### Calculated minimum direct gap, maximum zone-centre phonon frequency without LO shift and volume per atom of crystals of three elements

For 10 crystals of three elements, the minimum direct gap, maximum zone-centre phonon frequency without LO shift and volume per atom were calculated with PBEsol in GPAW. The values are given below.

```json
[
  {"crystal": "AlBAs2 (R3m)", "minimum direct gap (eV)": 0.5, "max. phonon at Γ, no LO shift (cm⁻¹)": 633, "volume per atom (Å³)": 18.18},
  {"crystal": "MgHfF6 (R-3)", "minimum direct gap (eV)": 7.5, "max. phonon at Γ, no LO shift (cm⁻¹)": 667, "volume per atom (Å³)": 15.86},
  {"crystal": "BaIBr (half-Heusler)", "minimum direct gap (eV)": 4.0, "max. phonon at Γ, no LO shift (cm⁻¹)": 95, "volume per atom (Å³)": 41.55},
  {"crystal": "BaIF (half-Heusler)", "minimum direct gap (eV)": 4.8, "max. phonon at Γ, no LO shift (cm⁻¹)": 126, "volume per atom (Å³)": 35.32},
  {"crystal": "TiSnO4 (Cmmm)", "minimum direct gap (eV)": 1.7, "max. phonon at Γ, no LO shift (cm⁻¹)": 764, "volume per atom (Å³)": 11.26},
  {"crystal": "YAlO3 (cubic perovskite)", "minimum direct gap (eV)": 3.4, "max. phonon at Γ, no LO shift (cm⁻¹)": 806, "volume per atom (Å³)": 9.99},
  {"crystal": "KAgI2 (P-3m1)", "minimum direct gap (eV)": 2.3, "max. phonon at Γ, no LO shift (cm⁻¹)": 133, "volume per atom (Å³)": 33.71},
  {"crystal": "CsNaH2 (R-3m)", "minimum direct gap (eV)": 2.3, "max. phonon at Γ, no LO shift (cm⁻¹)": 793, "volume per atom (Å³)": 21.24},
  {"crystal": "CsAgF2 (P4/mmm)", "minimum direct gap (eV)": 1.7, "max. phonon at Γ, no LO shift (cm⁻¹)": 288, "volume per atom (Å³)": 20.75},
  {"crystal": "SiPbC2 (R3m)", "minimum direct gap (eV)": 0.9, "max. phonon at Γ, no LO shift (cm⁻¹)": 809, "volume per atom (Å³)": 13.96}
]
```

The volume per atom ranges from 9.99 Å³ for YAlO3 to 41.55 Å³ for BaIBr. The volume per atom and the maximum zone-centre phonon frequency without LO shift tend to move in opposite directions. Against the tendency, the maximum zone-centre phonon frequency without LO shift of CsNaH2 is higher than that of AlBAs2 (793 cm⁻¹ against 633 cm⁻¹), although CsNaH2 has the larger volume per atom (21.24 Å³ against 18.18 Å³).